Computed Poisson's ratio and Young's modulus of crystals that contain tin

Below are 13 crystals that contain tin. For each, the Poisson's ratio and Young's modulus were calculated with SevenNet-0, using SevenNet 0.13.0.

| crystal | structure | Poisson's ratio | Young's modulus (GPa) |
|---|---|---|---|
| Mg3MnNi8Sn4 | Pm-3m | 0.428 | 55 |
| SnO2 | Pbca | 0.317 | 164 |
| Al2SnPbO6 | R3 | 0.297 | 171 |
| ZnSnBi2O6 | R3 | 0.354 | 73 |
| Sn4AsP3 | Pm-3m | 0.264 | 92 |
| Zn2GeSnAs4 | I-4 | 0.369 | 41 |
| Sn4As3P | Pm-3m | 0.251 | 69 |
| SnC2O6 | C2 | 0.361 | 68 |
| HfSnCO | R3m | 0.320 | 70 |
| CdSnS3 | R32 | 0.402 | 40 |
| Si5Sn2C | Cmm2 | 0.329 | 81 |
| SnPb2O6 | C2/m | 0.300 | 94 |
| Al2GeSnO6 | R3 | 0.320 | 170 |

The Poisson's ratio and the Young's modulus tend to move in opposite directions. Where the Poisson's ratio is higher, the Young's modulus is mostly lower. Al2GeSnO6 is an exception. Its Poisson's ratio is higher than that of Sn4As3P (0.320 against 0.251). Yet its Young's modulus, 170 GPa, is higher than that of Sn4As3P, 69 GPa.